The refractive index and bulk modulus of crystals that contain scandium from calculation

This table holds calculated refractive index and bulk modulus for 10 crystals that contain scandium. The calculations used PBEsol and were run in the unnamed plane-wave code.

| crystal | long-wavelength refractive index | bulk modulus (GPa) |
|---|---|---|
| LuY2ScO6 (Cm) | 2.073 | 129 |
| ScInO3 (Cm) | 2.182 | 144 |
| YScV2O8 (I-4) | 2.367 | 162 |
| ScTaPb2O6 (P2_1/c) | 2.596 | 169 |
| Sc5GaN6 (P-6m2) | 2.775 | 171 |
| Sc3AlInN5 (R3m) | 3.005 | 213 |
| YScInN3 (P3m1) | 3.063 | 185 |
| ScInN2 (C2/m) | 3.094 | 195 |
| Sc2GaIn2N5 (C2/m) | 3.101 | 197 |
| Sc4InN5 (R-3m) | 3.235 | 207 |

The refractive index is highest for Sc4InN5 (3.235) and lowest for LuY2ScO6 (2.073). Where the bulk modulus is higher, the refractive index is mostly higher too.

Sc3AlInN5 does not follow this: its bulk modulus is higher than that of ScInN2 (213 GPa against 195 GPa), yet its refractive index is lower (3.005 against 3.094). The 4 crystals that contain oxygen have a mean refractive index of 2.304, the others a mean of 3.046.